**Minimum direct gaps of crystals that contain germanium**

This page collects 17 crystals that contain germanium together with their minimum direct gaps, which we calculated with WC using FLEUR. Before these calculations, all structures were relaxed with r2SCAN. The mean atomic mass in the table was not calculated but simply worked out from each formula.

| crystal | structure | mean atomic mass (u) | minimum direct gap (eV) |
|---|---|---|---|
| Ge6Te5Se | Cm | 96.1 | 0.67 |
| RbGeI3 | cubic perovskite | 107.8 | 0.42 |
| BaScGeF | P4/nmm | 68.5 | 0.58 |
| Cs2GeF6 | Fm-3m | 50.3 | 6.45 |
| SiGe | zinc blende | 50.4 | 1.58 |
| NaGeI3 | cubic perovskite | 95.3 | 0.32 |
| GeC | P3m1 | 42.3 | 3.12 |
| Ge5Te3Se2 | R-3m | 90.4 | 0.28 |
| Si2Ge | P-3m1 | 42.9 | 0.92 |
| HfGeO4 | Cmmm | 52.5 | 1.61 |
| HfGeO3 | cubic perovskite | 59.8 | 1.80 |
| Hf3GeO8 | Immm | 61.3 | 2.26 |
| CsGeI3 | cubic perovskite | 117.2 | 0.50 |
| TiSi2GeO8 | Immm | 25.4 | 1.59 |
| HfGeO4 | R-3m | 52.5 | 1.95 |
| CdGeP2 | I-42d | 61.7 | 0.72 |
| KGeI3 | cubic perovskite | 98.5 | 0.38 |

Crystals with a larger minimum direct gap mostly have a lower mean atomic mass, although the trend is not strict. Hf3GeO8 and Si2Ge break the pattern: Hf3GeO8 has the larger minimum direct gap of the two (2.26 eV versus 0.92 eV), and still its mean atomic mass (61.3 u) is higher than that of Si2Ge (42.9 u).